**Results for crystals that contain niobium: formation energy and mean nearest-neighbour distance**

Listed below are 18 crystals that contain niobium together with their formation energy and mean nearest-neighbour distance, as calculated with LAK using VASP. The mean atomic mass requires no calculation, since it is determined by the formula alone.

| crystal | structure | formation energy (eV/atom) | mean atomic mass (u) | mean nearest-neighbour distance (Å) |
|---|---|---|---|---|
| BaSrScNbO6 | R3 | −3.42 | 45.88 | 2.17 |
| KNbO3 | cubic perovskite | −2.76 | 36.00 | 2.20 |
| LiNbO3 | R-3 | −2.74 | 29.57 | 1.96 |
| ScNbPb2O6 | Amm2 | −2.61 | 64.83 | 2.06 |
| HfTi3NbN5 | I4mm | −1.67 | 48.50 | 2.14 |
| NbV2N3 | P-6 | −1.16 | 39.47 | 1.98 |
| TaNb2CN2 | P3m1 | −0.95 | 67.80 | 2.24 |
| TiNbB4 | P6/mmm | −0.90 | 30.67 | 2.00 |
| ZrNb3Si4 | Pm | −0.64 | 60.29 | 2.54 |
| TaNbAs4 | P2/m | −0.47 | 95.59 | 2.63 |
| NbPtRu2 | P4/mmm | −0.46 | 122.53 | 2.78 |
| NbAlCo2 | Heusler | −0.42 | 59.44 | 2.61 |
| TaNb2Sb | Ama2 | −0.27 | 122.13 | 2.76 |
| NbGe2 | P6_222 | −0.25 | 79.39 | 2.70 |
| NbAl5 | P6_322 | −0.24 | 37.97 | 2.80 |
| NbMo3 | Immm | −0.09 | 95.19 | 2.78 |
| NbMo | Cmmm | −0.07 | 94.43 | 2.81 |
| NbAlFe2 | Heusler | −0.04 | 57.89 | 2.57 |

With 2.81 Å, the mean nearest-neighbour distance of NbMo is the largest in the table. That of LiNbO3, 1.96 Å, is the smallest. The table shows a tendency for the mean nearest-neighbour distance to be larger in crystals whose formation energy is higher. The comparison of NbAlFe2 with NbPtRu2 departs from the trend: the formation energy is −0.04 eV/atom for NbAlFe2 and −0.46 eV/atom for NbPtRu2, but the mean nearest-neighbour distance is 2.57 Å and 2.78 Å, so NbAlFe2 has the smaller value.